Table of effective hole mass and formation energy: crystals that contain beryllium

For each of 11 crystals that contain beryllium, the table lists the effective hole mass and formation energy. These are computed values, obtained with r2SCAN as implemented in the unnamed plane-wave code.

```
crystal             hole mass (mₑ)  formation energy (eV/atom)
Be5CdTe6 (P31m)              0.350                       -0.45
Be4CdTe5 (I-4m2)             0.343                       -0.45
Zn2BeSe2S (P3m1)             0.359                       -0.87
La2BeAs2Te (P-6m2)           0.497                       -1.15
BeAl2SiP4 (I-42m)            0.354                       -0.57
Be2SiSnP4 (I-4)              0.271                       -0.36
Be3P2 (Ia-3)                 0.267                       -0.31
ZnBeTe2 (Pmc2_1)             0.355                       -0.50
MgBe3Te2S2 (R3m)             0.388                       -0.87
SrBeO2 (Cmcm)                1.367                       -2.91
Be3CoO4 (I-42m)              6.287                       -2.41
```

The formation energy ranges from -2.91 eV/atom for SrBeO2 to -0.31 eV/atom for Be3P2. There is a tendency for the formation energy to be lower when the effective hole mass is larger.

Compare ZnBeTe2 with BeAl2SiP4. The effective hole mass of ZnBeTe2 is larger (0.355 mₑ against 0.354 mₑ), while its formation energy is higher (-0.50 eV/atom against -0.57 eV/atom), contrary to the tendency. Averaged over the 3 crystals that contain phosphorus, the formation energy is -0.41 eV/atom. The remaining crystals give a mean of -1.20 eV/atom.